### Crystals that contain gold: volume per atom, density and formation energy

We have now calculated the volume per atom, density and formation energy for 8 crystals that contain gold, using PBEsol in VASP, and the results are collected in the table. The mean atomic mass is not a calculated result. It follows directly from the formula.

| crystal | mean atomic mass (u) | volume per atom (Å³) | density (g/cm³) | formation energy (eV/atom) |
|---|---|---|---|---|
| In4Au4SnSb3 (Amm2) | 144.26 | 24.452 | 9.797 | -0.128 |
| Zr2In3Au3 (Amm2) | 139.73 | 19.630 | 11.819 | -0.367 |
| AgAu2PdSn16 (P2) | 125.38 | 24.577 | 8.471 | -0.145 |
| Ag3AuSn4 (P2/m) | 124.43 | 22.474 | 9.194 | -0.066 |
| Cu4AgAu3Sn4 (Amm2) | 118.98 | 17.766 | 11.121 | -0.093 |
| Li2Ag3Au3 (P-3m1) | 116.05 | 15.890 | 12.127 | -0.258 |
| Cu4AuPd3 (Pmm2) | 96.30 | 13.366 | 11.964 | -0.091 |
| Al3Au (I4/mmm) | 69.48 | 16.184 | 7.129 | -0.142 |

Of the crystals in the table, AgAu2PdSn16 has the largest volume per atom, at 24.577 Å³, and Cu4AuPd3 the smallest, at 13.366 Å³. As a rough rule here, the higher the mean atomic mass, the larger the volume per atom. Compare In4Au4SnSb3 with AgAu2PdSn16. The mean atomic mass is higher for In4Au4SnSb3 (144.26 u against 125.38 u), but the volume per atom of In4Au4SnSb3 is smaller (24.452 Å³ against 24.577 Å³).